Table of crystals that contain platinum with formation energy and volume per atom

This table covers 8 crystals that contain platinum. For each crystal it gives the formation energy and volume per atom. The values come from calculations with PBEsol in SIESTA 5.4.2.

| crystal | structure | formation energy (eV/atom) | volume per atom (Å³) |
|---|---|---|---|
| NiAg2PtMo4 | Pmm2 | 0.22 | 14.84 |
| PdPt3 | Cmmm | -0.03 | 14.82 |
| Cu2Pt | CdI2 type | -0.08 | 12.81 |
| AlCuPt | Imma | -0.41 | 13.37 |
| ZrPt8 | I4/mmm | -0.52 | 15.45 |
| TiAlCoPt | P4mm | -0.72 | 13.59 |
| Al4Ni3Pt | R3 | -0.74 | 12.74 |
| K2PtS2 | Immm | -1.09 | 23.41 |

Compare the volume per atom with the formation energy. No clear pattern appears. The volume per atom ranges from 12.74 Å³ for Al4Ni3Pt to 23.41 Å³ for K2PtS2. The volume per atom of Cu2Pt is 12.81 Å³, close to the 12.74 Å³ of Al4Ni3Pt. Yet the formation energy of Cu2Pt is -0.08 eV/atom, while that of Al4Ni3Pt is -0.74 eV/atom.